### Sheets that contain silver: mean nearest-neighbour distance and layer spacing

This table holds 12 sheets that contain silver. Each row gives the mean nearest-neighbour distance and layer spacing, calculated with rev-vdW-DF2 in VASP 6.6.1.

```
crystal,form,mean nearest-neighbour distance (Å),layer spacing (Å)
AgBiPCl,3 layers,2.6882,7.258
Ga2AgSbS5,2 layers,2.4071,15.807
Ag2ReCl6,2 layers,2.4137,5.471
AlAgSb2Se5,2 layers,2.7287,15.840
AgNO2,3 layers,1.4804,3.505
Ag2IBr,2 layers,2.7842,7.084
AgBiP2Se6,2 layers,2.3500,6.691
CrAgP2Se6,2 layers,2.3262,6.688
AgF2,2 layers,2.0773,2.977
VAgP2Se6,2 layers,2.3163,6.660
AgBiCl2O,2 layers,2.4383,6.484
AgPb4ClO4,2 layers,2.3059,6.287
```

AgF2 shows the smallest layer spacing, 2.977 Å. AlAgSb2Se5 shows the largest, 15.840 Å. As a rule, a larger layer spacing comes with a larger mean nearest-neighbour distance. The rule is a tendency, not a law. An exception is AgBiP2Se6 against AgBiCl2O: AgBiP2Se6 has the larger layer spacing of the two (6.691 Å against 6.484 Å), yet its mean nearest-neighbour distance of 2.3500 Å is smaller than that of AgBiCl2O (2.4383 Å).